# Crystals that contain germanium: effective electron mass and band gap

For 6 crystals that contain germanium, the effective electron mass and band gap were calculated with LDA in VASP 6.6.1 and are given in the table. All structures had been relaxed with PBE+D3(BJ) before the values were calculated. Mean atomic masses are taken from the chemical formula and are not results of the calculations.

```
crystal      structure  mean atomic mass (u)  electron mass (mₑ)  band gap (eV)
Si3Ge3As2P4         Cm                    48                0.30           0.34
ZnGeBr6             R3                    77                0.45           1.20
MgGeBr6             R3                    72                0.49           1.29
ZrGePb2O6         Pmm2                    67                0.75           2.08
GeF2              Pnma                    37                1.01           3.99
CaGeF4          P4/nmm                    31                0.78           4.08
```

- Where the band gap is larger, the effective electron mass is usually larger too.
- CaGeF4 does not follow this tendency. Compared with GeF2, it has the larger band gap (4.08 eV against 3.99 eV), but the smaller effective electron mass (0.78 mₑ against 1.01 mₑ).
- GeF2 has the largest effective electron mass of the table, 1.01 mₑ, and Si3Ge3As2P4 the smallest, 0.30 mₑ.